### Change in volume per atom and distance to the site's neighbours of point defects in crystals that contain tungsten

For 11 point defects in crystals that contain tungsten, change in volume per atom and distance to the site's neighbours were calculated with PET-MAD-S 1.6, using UPET. The results are tabulated below.

| crystal | crystal structure | defect | change in volume (%) | mean distance to neighbours (Å) |
|---|---|---|---|---|
| Ta2NbW5 | P2/m | 12.5% Hf | 0.50 | 2.84 |
| Ta2W | P4/mmm | V-doped, cell of 24 atoms | −0.97 | 2.82 |
| WMo | Cmmm | 25% Nb | 1.32 | 2.75 |
| VW | Cmmm | 12.5% Ti | 1.11 | 2.72 |
| WMoSb2P2 | Cm | 25% Te | 0.55 | 2.71 |
| W5Si8Ge2 | I4mm | 20% Nb | 1.45 | 2.69 |
| WMo3N4 | P-3m1 | B-doped, cell of 32 atoms | 1.07 | 2.21 |
| W3MoN4 | P-6m2 | C-doped, cell of 24 atoms | 0.37 | 2.20 |
| VWN2 | P-6m2 | 12.5% O | 0.43 | 2.17 |
| RuWO5 | Amm2 | 5% F | 0.74 | 2.15 |
| HfWN2 | P-6 | 11.1% Mo | −0.05 | 2.01 |

Change in volume per atom ranges from −0.97 % for V-doped Ta2W to 1.45 % for W5Si8Ge2 with 20% Nb. In this set, change in volume per atom does not follow distance to the site's neighbours in any clear way. With distance to the site's neighbours of 2.84 Å and 2.82 Å, Ta2NbW5 with 12.5% Hf and V-doped Ta2W are near twins in that respect. In change in volume per atom they differ: 0.50 % and −0.97 %.